For 11 crystals of space group Cm I computed the effective electron mass and minimum direct gap using LDA as implemented in Quantum ESPRESSO 7.5. The values are collected below.

```
crystal      electron mass (mₑ)  minimum direct gap (eV)
Ga2Cd3SnO8                 0.16                     0.52
Y3AlGaIn3N8                0.18                     1.19
Al2Ga3InN6                 0.22                     2.00
Sc2Cd3SiO8                 0.30                     1.25
Y2Sc4InN7                  0.32                     0.92
Zn2Al3GaO8                 0.32                     2.48
SiGeN2O                    0.47                     3.68
ScAlN2                     0.55                     2.33
Sc2AlGaO6                  0.58                     4.21
BaZr2PbO6                  0.62                     3.74
TiZnWO6                    1.51                     2.63
```

The minimum direct gap ranges from 0.52 eV for Ga2Cd3SnO8 to 4.21 eV for Sc2AlGaO6. Where the minimum direct gap is larger, the effective electron mass tends to be larger too, with some exceptions. An exception I find is Al2Ga3InN6, whose minimum direct gap (2.00 eV) is larger than that of Y2Sc4InN7 (0.92 eV) while its effective electron mass (0.22 mₑ) is smaller than that of Y2Sc4InN7 (0.32 mₑ). Sc2AlGaO6 and TiZnWO6 are another exception: Sc2AlGaO6 has the larger minimum direct gap (4.21 eV against 2.63 eV), yet its effective electron mass is smaller (0.58 mₑ against 1.51 mₑ). The 3 crystals that contain indium have a mean minimum direct gap of 1.37 eV, the others one of 2.60 eV.